Here we give the ionisation energy, electron affinity and band gap of 21 films that contain zinc. The values come from PBE calculations in SIESTA 5.4.2.

| crystal | crystal structure | film | ionisation energy (eV) | electron affinity (eV) | band gap (eV) |
|---|---|---|---|---|---|
| MgZnTe2(11-20) | P3m1 | 4.5 Å | 5.73 | 2.635 | 3.1 |
| Mg3ZnO4(010) | C2/m | 7.6 Å | 4.32 | 2.963 | 1.4 |
| MgZnCd2Te4(010) | Cm | 4.6 Å | 5.47 | 2.991 | 2.5 |
| Zn2SeS(11-20) | R3m | 4.0 Å | 6.12 | 3.201 | 2.9 |
| MgZn4S5(11-20) | R3m | 7.8 Å | 6.15 | 3.224 | 2.9 |
| Zn4CdTe5(100) | I-4m2 | 6.6 Å | 5.13 | 3.356 | 1.8 |
| MgZnSe2(11-20) | P3m1 | 8.3 Å | 6.00 | 3.388 | 2.6 |
| ZnBeO2(110) | I-42d | 9.1 Å | 6.22 | 3.429 | 2.8 |
| CdZnS2(11-20) | R3m | 5.9 Å | 5.83 | 3.629 | 2.2 |
| MgZnO2(10-10) | R-3m | 3.5 Å | 5.20 | 3.644 | 1.6 |
| ZnS(110) | zinc blende | 11.6 Å | 6.20 | 3.699 | 2.5 |
| ZnCdSeS(11-20) | P3m1 | 6.1 Å | 5.96 | 3.728 | 2.2 |
| MgZnHgS3(11-20) | P3m1 | 7.9 Å | 5.95 | 3.920 | 2.0 |
| SrZnCdP2(0001) | – | 15 Å, Zn at the surface | 4.60 | 4.040 | 0.6 |
| ZnSiP2(11-20) | R3m | 3.8 Å | 5.66 | 4.175 | 1.5 |
| Mg2ZnCdO4(010) | Amm2 | 12.0 Å | 5.35 | 4.272 | 1.1 |
| ZnO(11-20) | wurtzite | 6.6 Å | 6.00 | 4.279 | 1.7 |
| ZnHg4Se5(11-20) | R3m | 8.7 Å | 5.51 | 4.521 | 1.0 |
| MgZn2O3(001) | Immm | 18.0 Å | 5.37 | 4.524 | 0.8 |
| TiZnO3(11-20) | R3c | 10.3 Å | 6.78 | 4.576 | 2.2 |
| ZnCdO2(010) | Pmc2_1 | 6.1 Å | 5.69 | 4.579 | 1.1 |

TiZnO3(11-20) has the highest ionisation energy in the table, 6.78 eV. Mg3ZnO4(010) has the lowest, 4.32 eV. Crystals with a larger band gap mostly have a higher ionisation energy as well. There are exceptions. Among the departures from this tendency is MgZnTe2(11-20). Its band gap of 3.1 eV exceeds the 2.2 eV of TiZnO3(11-20), whereas its ionisation energy (5.73 eV) is lower than the 6.78 eV found for TiZnO3(11-20). MgZnCd2Te4(010) and ZnO(11-20) also break the trend. The band gap of MgZnCd2Te4(010) is larger, at 2.5 eV against 1.7 eV. But the ionisation energy of MgZnCd2Te4(010) is lower, at 5.47 eV against 6.00 eV. The ionisation energy averages 6.04 eV over the 6 crystals that contain sulfur. Over the other crystals it averages 5.54 eV.